Crystals that contain zirconium compared by mean nearest-neighbour distance and density

This table covers 12 crystals that contain zirconium. Its columns hold the mean nearest-neighbour distance and density, which we obtain from rVV10 calculations in the unnamed code. Unlike the other columns, the mean atomic mass is not a calculated result but follows from the formula.

| crystal | structure | mean atomic mass (u) | mean nearest-neighbour distance (Å) | density (g/cm³) |
|---|---|---|---|---|
| ZrSi3S8 | C2/m | 36.00 | 2.3843 | 2.99 |
| ZrSi3S8 | P-3m1 | 36.00 | 2.3886 | 3.01 |
| ZrSi3S8 | P2/m | 36.00 | 2.3797 | 3.02 |
| ZrSiS4 | P2/m | 41.26 | 2.4214 | 3.27 |
| Zr3SiS8 | P-3m1 | 46.52 | 2.4699 | 3.51 |
| ZrVS4 | P-3m1 | 45.07 | 2.4964 | 3.65 |
| ZrS2 | P6_3mc | 51.78 | 2.5882 | 3.68 |
| ZrS2 | CdI2 type | 51.78 | 2.5883 | 3.73 |
| Zr2Sn2SeS7 | P3m1 | 60.27 | 2.6196 | 4.21 |
| Zr4Te5S3 | Cm | 91.59 | 2.7203 | 5.28 |
| ZrSn3Se8 | P2/m | 89.93 | 2.7572 | 5.54 |
| ZrSnTe4 | P2/m | 120.06 | 2.9542 | 6.01 |

On the whole, the crystals with the higher density also have the larger mean nearest-neighbour distance. ZrSi3S8 (P2/m) and ZrSi3S8 (C2/m) break the tendency. The density is higher for ZrSi3S8 (P2/m) (3.02 g/cm³, against 2.99 g/cm³), while the mean nearest-neighbour distance is smaller for ZrSi3S8 (P2/m) (2.3797 Å, against 2.3843 Å).

Of all entries, ZrSnTe4 shows the highest density (6.01 g/cm³), while ZrSi3S8 (C2/m) shows the lowest density (2.99 g/cm³). The 3 crystals that contain tin have a mean density of 5.25 g/cm³, while the others average 3.57 g/cm³.